Results for crystals that contain lead: maximum zone-centre phonon frequency without LO shift, formation energy and elastic constant C11

The table lists the maximum zone-centre phonon frequency without LO shift, formation energy and elastic constant C11 of 16 crystals that contain lead. I calculated all values with LDA in CP2K.

| crystal | max. phonon at Γ, no LO shift (cm⁻¹) | formation energy (eV/atom) | C11 (GPa) |
|---|---|---|---|
| SiGePbC (P3m1) | 709.93 | 0.62 | 185 |
| GePbC2 (P-4m2) | 664.75 | 0.97 | 330 |
| SnPbCS (P3m1) | 660.45 | 0.51 | 171 |
| PbTiO3 (P4mm) | 659.02 | −2.59 | 278 |
| SnPbSeC (P3m1) | 642.89 | 0.60 | 165 |
| Ca6PbBiN2 (Fm-3m) | 408.79 | −1.12 | 118 |
| SiPbSb2 (R3m) | 379.53 | 0.26 | 35 |
| SiGe2Pb (P-4m2) | 365.91 | 0.18 | 120 |
| ZnPbP2 (I-42d) | 351.04 | −0.03 | 106 |
| ZnPbAsP (P3m1) | 300.23 | 0.00 | 107 |
| ZnPbSe2 (P3m1) | 228.46 | −0.42 | 70 |
| CdPb2Te2S (P-3m1) | 189.55 | −0.40 | 93 |
| SnPbSeS (R3m) | 188.19 | −0.50 | 107 |
| SnPb2Te2S (P-3m1) | 183.52 | −0.39 | 96 |
| Pb2SeS (P3m1) | 161.17 | −0.40 | 58 |
| GePb2 (fluorite) | 112.23 | 0.18 | 61 |

- The maximum zone-centre phonon frequency without LO shift and the elastic constant C11 tend to move together in this set: crystals with a higher maximum zone-centre phonon frequency without LO shift usually have a higher elastic constant C11.
- Against this trend, SiPbSb2 has an elastic constant C11 of 35 GPa, which is lower than the 107 GPa of SnPbSeS, although its maximum zone-centre phonon frequency without LO shift of 379.53 cm⁻¹ is higher than the 188.19 cm⁻¹ of SnPbSeS.
- Averaged over the 4 crystals that contain carbon, the elastic constant C11 is 213 GPa. For the rest it is 104 GPa.
- Although GePbC2 and SnPbCS match closely in maximum zone-centre phonon frequency without LO shift (664.75 cm⁻¹ against 660.45 cm⁻¹), their elastic constant C11 is clearly different (330 GPa against 171 GPa).
- Of the crystals in the table, GePbC2 has the highest elastic constant C11, at 330 GPa, and SiPbSb2 has the lowest elastic constant C11, at 35 GPa.